# Computed bulk modulus, effective hole mass, effective electron mass and Young's modulus of crystals of three elements

The following table gives the bulk modulus, effective hole mass, effective electron mass and Young's modulus for 9 crystals of three elements. These values come from optB88-vdW calculations carried out in CP2K.

| crystal | bulk modulus (GPa) | hole mass (mₑ) | electron mass (mₑ) | Young's modulus (GPa) |
|---|---|---|---|---|
| Rb4IBr3 (Pm-3m) | 14.2 | 1.2 | 0.36 | 18.24 |
| GaInS2 (P-6m2) | 29.1 | 0.3 | 0.14 | 44.71 |
| LiInSe2 (P-4m2) | 34.9 | 0.4 | 0.15 | 38.61 |
| HfSnS4 (P-3m1) | 38.7 | 0.8 | 0.47 | 61.05 |
| La2CdS4 (spinel) | 55.3 | 0.7 | 0.22 | 47.94 |
| LiAlS2 (R-3m) | 64.2 | 0.7 | 0.50 | 116.26 |
| Al4As3P (P-43m) | 70.9 | 0.3 | 0.32 | 109.13 |
| ZnGeP2 (I-42d) | 71.9 | 0.2 | 0.08 | 106.33 |
| LiTaSe2 (P6_3/mmc) | 73.0 | 0.8 | 0.49 | 122.60 |

The Young's modulus mostly increases together with the bulk modulus. ZnGeP2 departs from this trend. Its bulk modulus is higher than that of LiAlS2 (71.9 GPa against 64.2 GPa), yet its Young's modulus is lower (106.33 GPa against 116.26 GPa). The highest bulk modulus in the set belongs to LiTaSe2, at 73.0 GPa, while Rb4IBr3 has the lowest bulk modulus, at 14.2 GPa.